# Computed maximum atomic spin moment, density of states near the Fermi level and degree of spin polarisation near the Fermi level, crystals that contain vanadium

The table below gives calculated maximum atomic spin moment, density of states near the Fermi level and degree of spin polarisation near the Fermi level for 9 crystals that contain vanadium, obtained with vdW-DF-cx as implemented in SIESTA. The calculations use structures previously relaxed with a different method, PBE. Unlike the other columns, the mean atomic mass comes straight from the composition and involves no calculation of the crystal.

<table>
<tr><th>crystal</th><th>max. spin moment of an atom (μB)</th><th>mean atomic mass (u)</th><th>DOS within 0.2 eV of the Fermi level (states/eV per atom)</th><th>degree of spin polarisation (%)</th></tr>
<tr><td>VO2 (P4_2/mnm)</td><td>1.0</td><td>28</td><td>0.5</td><td>93.49</td></tr>
<tr><td>BaVS3 (P6_3/mmc)</td><td>0.8</td><td>57</td><td>0.7</td><td>81.93</td></tr>
<tr><td>La2VRuO6 (P4/mmm)</td><td>1.1</td><td>53</td><td>0.5</td><td>58.78</td></tr>
<tr><td>La2VCrO6 (P4/mmm)</td><td>2.5</td><td>48</td><td>0.4</td><td>41.47</td></tr>
<tr><td>La2VMnO6 (P4/mmm)</td><td>3.0</td><td>48</td><td>0.4</td><td>23.93</td></tr>
<tr><td>HfVAsP (Imm2)</td><td>0.4</td><td>84</td><td>0.8</td><td>14.01</td></tr>
<tr><td>V6GaSi (Pm-3)</td><td>0.2</td><td>50</td><td>1.6</td><td>10.99</td></tr>
<tr><td>La2VFeO6 (P4/mmm)</td><td>2.8</td><td>48</td><td>0.4</td><td>9.05</td></tr>
<tr><td>V3Mn3Ga2N2 (P-4m2)</td><td>2.1</td><td>49</td><td>0.8</td><td>2.63</td></tr>
</table>

The values of maximum atomic spin moment span from 0.2 μB (V6GaSi) up to 3.0 μB (La2VMnO6). There is a broad tendency for a higher density of states near the Fermi level to go with a smaller maximum atomic spin moment.

One counter-example is V3Mn3Ga2N2, whose density of states near the Fermi level of 0.8 states/eV per atom is higher than the 0.5 states/eV per atom of VO2. Even so, its maximum atomic spin moment is larger, at 2.1 μB compared with 1.0 μB. Averaged over the 4 entries that contain lanthanum, the maximum atomic spin moment is 2.4 μB, compared with 0.9 μB for the rest.